This table records the elastic constant C44, lattice parameter a and shear modulus calculated for 14 crystals of space group I4/mmm that contain carbon. The unnamed code was used with r2SCAN throughout. The mean atomic mass was taken from the formula and was not calculated. These calculations did not establish that all of the crystals can be made. Some of them have been described only on paper.

```
crystal,mean atomic mass (u),C44 (GPa),a (Å),shear modulus (GPa)
Nb2Si2C3,39.7,70.7,4.24,96.6
Hf2Nb2C3,82.7,134.1,4.57,128.7
Nb3CN2,53.1,116.8,3.14,167.2
Nb2W2C3,84.2,135.1,4.36,167.3
Zr3CN2,52.3,159.9,3.27,175.5
ZrV2C3,38.2,169.0,3.11,180.7
Zr2HfCN2,66.8,164.2,3.25,183.3
Ti2MoCN2,38.6,146.5,3.02,187.8
HfTi2CN2,52.4,188.6,3.12,197.2
Ti2NbCN2,38.1,176.0,3.07,204.5
Ti2VCN2,31.1,180.3,2.96,205.2
HfTa2C3,96.1,200.3,3.20,224.4
HfTa3C4,96.2,194.7,4.50,225.7
Ta3NbC4,85.5,190.8,4.47,231.7
```

- The calculated shear modulus was highest for Ta3NbC4 (231.7 GPa) and lowest for Nb2Si2C3 (96.6 GPa).
- The elastic constant C44 tended to follow the shear modulus. Crystals whose shear modulus was higher generally showed a higher elastic constant C44.
- Ti2MoCN2 and ZrV2C3 went against this. With a shear modulus of 187.8 GPa, Ti2MoCN2 exceeded ZrV2C3, at 180.7 GPa, yet the elastic constant C44 of Ti2MoCN2 was 146.5 GPa and thus lower than the 169.0 GPa of ZrV2C3.
- A further exception was found for Ta3NbC4 and HfTa2C3: Ta3NbC4 had the higher shear modulus (231.7 GPa against 224.4 GPa), yet its elastic constant C44 was lower than that of HfTa2C3 (190.8 GPa against 200.3 GPa).
- The 3 crystals that contain tantalum had a mean shear modulus of 227.3 GPa, the others one of 172.2 GPa.